## Crystals of space group P3m1: elastic constant C12 and shear modulus

This table collects calculated values for 12 crystals of space group P3m1. The properties shown are elastic constant C12 and shear modulus, and every value comes from PBEsol calculations in the unnamed plane-wave code.

```
crystal,C12 (GPa),shear modulus (GPa)
TaVCN,205.67,196
WMoGeC,173.60,163
Al2BiP,40.16,27
AlB5N6,136.72,261
NbAlC2,201.14,71
MgCd5Se3S3,44.47,16
InAuPdGe,103.62,13
Al2CuAu,100.08,26
MgZn2O3,115.88,42
AlInAsP,48.61,34
Ta3WC2,168.37,155
HfTa2CN2,178.50,174
```

In this table, a higher shear modulus mostly comes with a higher elastic constant C12. We should read this as a tendency, since not every pair of crystals follows it. We can see an exception when we compare AlB5N6 with NbAlC2. AlB5N6 has the higher shear modulus (261 GPa against 71 GPa), and yet its elastic constant C12 of 136.72 GPa is lower than the 201.14 GPa of NbAlC2. On average, the elastic constant C12 is 185.46 GPa for the 5 crystals that contain carbon and 84.22 GPa for all the others. The crystal with the highest elastic constant C12 is TaVCN (205.67 GPa), and the one with the lowest elastic constant C12 is Al2BiP (40.16 GPa).